Calculated volume per atom, formation energy and effective electron mass of crystals of space group P321 that contain oxygen

For 10 crystals of space group P321 that contain oxygen, the volume per atom, formation energy and effective electron mass were calculated with PBEsol, using VASP. The results are given in the table below.

| crystal | volume per atom (Å³) | formation energy (eV/atom) | electron mass (mₑ) |
|---|---|---|---|
| Ba3TaGa3Si2O14 | 14.242 | −2.743 | 0.5 |
| CaH12Cl2O6 | 9.568 | −1.316 | 0.5 |
| GeSnO4 | 20.365 | −1.476 | 0.4 |
| CaH12I2O6 | 11.667 | −1.236 | 0.4 |
| TiSiO4 | 18.785 | −2.947 | 2.2 |
| Na2TeO3 | 15.370 | −1.487 | 1.1 |
| CaH12Br2O6 | 10.352 | −1.286 | 0.4 |
| Si2GeSnO8 | 18.217 | −2.180 | 0.6 |
| SnCO4 | 14.513 | −0.810 | 0.3 |
| Ba3NbGa3Si2O14 | 14.236 | −2.715 | 0.9 |

As a general tendency, the formation energy is lower where the effective electron mass is larger. An exception is found in Na2TeO3 and Ba3TaGa3Si2O14: although the effective electron mass of Na2TeO3 is larger (1.1 mₑ against 0.5 mₑ), its formation energy is higher than that of Ba3TaGa3Si2O14 (−1.487 eV/atom against −2.743 eV/atom). The highest formation energy in the table belongs to SnCO4, at −0.810 eV/atom, and the lowest to TiSiO4, at −2.947 eV/atom. The series CaH12Cl2O6 −1.316 eV/atom, CaH12Br2O6 −1.286 eV/atom, CaH12I2O6 −1.236 eV/atom exchanges one element for the next heavier member of its group. At each step, the formation energy becomes larger. Calculations of this kind do not show whether all of these crystals can be made, and some of them exist only on paper.